# Calculated electron affinity and ionisation energy for films with (001) faces

Listed here are 7 films with (001) faces together with their electron affinity and ionisation energy, each obtained from a PBE+D4 calculation in CP2K. The geometries are taken from an earlier relaxation carried out with PBEsol.

```json
[
  {"crystal": "KF(001)", "crystal structure": "rock salt", "film": "5.3 Å", "electron affinity (eV)": 0.76, "ionisation energy (eV)": 5.9},
  {"crystal": "CsCNO(001)", "crystal structure": "Pnma", "film": "11.2 Å", "electron affinity (eV)": 1.11, "ionisation energy (eV)": 5.6},
  {"crystal": "Li2HIO(001)", "crystal structure": "Pnma", "film": "6.5 Å", "electron affinity (eV)": 1.93, "ionisation energy (eV)": 6.0},
  {"crystal": "Na2S(001)", "crystal structure": "Pnma", "film": "8.3 Å", "electron affinity (eV)": 1.91, "ionisation energy (eV)": 3.8},
  {"crystal": "SrO(001)", "crystal structure": "rock salt", "film": "7.7 Å", "electron affinity (eV)": 1.00, "ionisation energy (eV)": 3.5},
  {"crystal": "LiCu4As3S4(001)", "crystal structure": "–", "film": "11 Å, Li at the surface", "electron affinity (eV)": 4.38, "ionisation energy (eV)": 4.4},
  {"crystal": "AlN(001)", "crystal structure": "rock salt", "film": "22.2 Å", "electron affinity (eV)": 1.24, "ionisation energy (eV)": 4.8}
]
```

Of the crystals in the table, Li2HIO(001) has the highest ionisation energy, at 6.0 eV, and SrO(001) has the lowest, at 3.5 eV. No consistent pattern links the electron affinity to the ionisation energy among these crystals.